**Table of density of states near the Fermi level and maximum shift of a host atom for nitrogen interstitials**

The table below lists the density of states near the Fermi level and maximum shift of a host atom of 11 nitrogen interstitials, all calculated with PBEsol in the unnamed code.

| crystal | crystal structure | defect | DOS within 0.4 eV of the Fermi level (states/eV per atom) | max. shift of a host atom (Å) |
|---|---|---|---|---|
| Al3Cu2 | C2/m | N interstitial, cell of 36 atoms | 0.307 | 0.31 |
| Cu2AuSn3 | C2/m | N interstitial, cell of 25 atoms | 0.351 | 0.39 |
| Pt2Sn3 | P6_3/mmc | N interstitial, cell of 31 atoms | 0.324 | 0.30 |
| Fe2Ni | Immm | N interstitial, cell of 28 atoms | 1.067 | 0.14 |
| Al7Ni | I4/mmm | N interstitial, cell of 33 atoms | 0.361 | 0.09 |
| AlGa3AsN3 | P3m1 | N interstitial, cell of 49 atoms | 0.121 | 1.12 |
| TiW | P2_1/m | N interstitial, cell of 33 atoms | 1.085 | 0.31 |
| ZrN | rock salt | N interstitial, cell of 33 atoms | 0.309 | 0.30 |
| Zr2Hf3N5 | R-3m | N interstitial, cell of 31 atoms | 0.258 | 0.29 |
| In2Co3S2 | R-3m | N interstitial, cell of 29 atoms | 0.555 | 0.54 |
| Cu3Sn | P6_3/mmc | N interstitial, cell of 25 atoms | 0.314 | 0.28 |

The density of states near the Fermi level spans the range from 0.121 states/eV per atom for the N interstitial in AlGa3AsN3 to 1.085 states/eV per atom for the N interstitial in TiW. The density of states near the Fermi level does not follow the maximum shift of a host atom in any clear way across these crystals. Of the crystals in the table, 3 contain nitrogen. Their mean density of states near the Fermi level is 0.229 states/eV per atom, while the others have a mean of 0.545 states/eV per atom.